Calculations with PET-MAD-S 1.6 in UPET gave the volume per atom and formation energy of 8 crystals of space group Cmmm. The table shows the results.

| crystal | volume per atom (Å³) | formation energy (eV/atom) |
|---|---|---|
| MoSiGe | 14.1 | -0.247 |
| WMoSi2Ge2 | 14.2 | -0.147 |
| TiTa3 | 17.9 | 0.029 |
| Hf4CN3 | 11.9 | -1.768 |
| HfTiSi2 | 16.0 | -0.458 |
| Zr3HfN4 | 12.0 | -1.967 |
| Zr4CN3 | 12.4 | -1.797 |
| Ti4CN3 | 9.7 | -1.791 |

The formation energy tends to follow the volume per atom. When the volume per atom is larger, the formation energy is mostly higher. Zr3HfN4 and Ti4CN3 go against this trend. Zr3HfN4 has the larger volume per atom of the two, 12.0 Å³ against 9.7 Å³. Yet its formation energy is lower: -1.967 eV/atom against -1.791 eV/atom.